Crystals that contain aluminium: band gap and mean nearest-neighbour distance

I ran MS2 calculations in GPAW on 13 crystals that contain aluminium to get their band gap and mean nearest-neighbour distance. The table gives the results. The mean atomic mass is not a result of the calculations. It follows directly from the formula.

```
crystal      structure  mean atomic mass (u)  band gap (eV)  mean nearest-neighbour distance (Å)
VAlRe2           F-43m                   113           0.00                                 2.63
LiHfAlPd         F-43m                    80           0.79                                 2.72
V2AlRe         Heusler                    79           0.00                                 2.62
AlInAs2          P-4m2                    73           1.19                                 2.51
ScAlPd2        Heusler                    71           0.00                                 2.74
Al2SbAs          P-4m2                    63           1.13                                 2.53
LiZrAlPd         F-43m                    58           0.82                                 2.74
GaAl3As4         P-43m                    56           1.54                                 2.46
AlAs         NiAs type                    51           0.00                                 2.62
AlBAs2           P-4m2                    47           1.05                                 2.22
GaAl3N4          Pm-3m                    26           2.07                                 2.05
LiAlSi    half-Heusler                    21           0.42                                 2.56
AlN          rock salt                    20           5.11                                 2.02
```

On the whole, the mean nearest-neighbour distance is smaller where the band gap is larger. LiZrAlPd does not fit this: its band gap is larger than that of V2AlRe (0.82 eV against 0.00 eV), yet its mean nearest-neighbour distance is larger (2.74 Å against 2.62 Å).